Table: formation energy, density of states near the Fermi level and volume per atom of crystals that contain aluminium

The 17 crystals that contain aluminium in the following table were each treated with PBE in GPAW 26.7.0, and the table shows the calculated formation energy, density of states near the Fermi level and volume per atom.

```
crystal,structure,formation energy (eV/atom),DOS within 0.2 eV of the Fermi level (states/eV per atom),volume per atom (Å³)
Al3NiPt,P3m1,-0.778,0.216,15.2
Al2AgS4,I4/mmm,-0.053,0.549,21.9
AlCo2Ru,Heusler,-0.148,0.645,12.5
HfAlC2,P-6m2,-0.013,0.649,13.5
AlCo2Ir,P4/mmm,-0.199,0.965,12.3
Al4CoNi3,R3,-0.570,0.658,12.4
NbV2Al,Ama2,-0.129,1.527,15.2
Al3WN4,P-6m2,-0.630,0.212,9.2
NbAlB4,Pmmm,-0.350,0.223,8.9
Cr6AlSi,Pm-3,-0.202,0.734,11.8
AlCuAg,R3m,-0.044,0.309,15.2
HfAlC2,P4/mmm,-0.070,0.602,11.6
Al3Cu,Cu3Au type,-0.046,0.354,15.2
Al3Ga2Ni5,P4/mmm,-0.540,0.422,12.3
Mn3AlC,Pm-3m,-0.206,0.740,11.1
Al5CuW2,P4/mmm,-0.133,0.124,14.8
AlW,P4/mmm,0.098,0.568,15.5
```

For this set of crystals, the density of states near the Fermi level neither rises nor falls consistently with the formation energy. Averaged over the 3 crystals that contain copper, the density of states near the Fermi level is 0.262 states/eV per atom. The remaining crystals average 0.622 states/eV per atom. NbV2Al has the highest density of states near the Fermi level in the table, at 1.527 states/eV per atom, whereas the lowest density of states near the Fermi level belongs to Al5CuW2, at 0.124 states/eV per atom.